**Results for films that contain phosphorus: band gap and mean nearest-neighbour distance**

For 12 films that contain phosphorus we compute the band gap and mean nearest-neighbour distance with PBEsol in SIESTA. The table gives the values.

```
crystal,crystal structure,film,band gap (eV),mean nearest-neighbour distance (Å)
Ga2PN(11-20),R3m,3.5 Å,2.42,1.9785
In2BAsP2(100),I-4m2,5.7 Å,0.00,2.3098
HfCu2P2(0001),P-3m1,12.1 Å,0.00,2.3203
CaCo2AsP(101),–,"7 Å, P at the surface",0.00,2.3277
Zn2PI(11-20),P3m1,8.1 Å,2.11,2.3871
GaInP2(11-20),P3m1,10.0 Å,1.36,2.4049
TaP(11-20),WC type,10.0 Å,0.00,2.4829
HfMoP2(010),Imm2,6.8 Å,0.00,2.4891
NbP(11-20),WC type,11.5 Å,0.00,2.4952
CaIn2P2(11-20),P6_3/mmc,6.0 Å,0.00,2.5790
In2SbP(11-20),R3m,8.9 Å,0.99,2.6248
RbBa2PCl2(11-20),P-6m2,8.9 Å,1.21,3.0536
```

The band gap does not follow the mean nearest-neighbour distance in any clear way across these crystals.